Here we have 11 crystals of space group R-3m that contain oxygen. For each one the table gives the elastic constant C44, band gap and shear modulus. These are calculated values, from PBE runs in the unnamed plane-wave code.

| crystal | C44 (GPa) | band gap (eV) | shear modulus (GPa) |
|---|---|---|---|
| InAg3O2 | 4 | 0.000 | 4.85 |
| RbKCu2O3 | 2 | 0.000 | 6.33 |
| LiAg3O2 | 7 | 0.893 | 6.61 |
| RbKSn2O3 | 13 | 1.281 | 19.05 |
| AgBiO2 | 9 | 0.940 | 19.72 |
| InAgO2 | 12 | 0.215 | 31.09 |
| MnO | 34 | 0.852 | 44.27 |
| Li2Mn3CdO8 | 26 | 0.932 | 47.85 |
| MgZn3O4 | 56 | 1.428 | 67.63 |
| LiGaO2 | 45 | 3.771 | 72.49 |
| LiAlO2 | 58 | 6.166 | 98.96 |

In this table, 4 crystals contain lithium. Their mean band gap is 2.941 eV. The remaining crystals average 0.674 eV. The band gap and the elastic constant C44 tend to rise together in this table. A crystal with a larger band gap will most often have a higher elastic constant C44. A few may break the pattern. Not every pair follows the trend. For AgBiO2 the band gap is 0.940 eV and the elastic constant C44 is 9 GPa. For MnO they are 0.852 eV and 34 GPa. So AgBiO2 has the larger band gap, but its elastic constant C44 is lower. With PBE, calculated band gaps usually come out below the measured ones.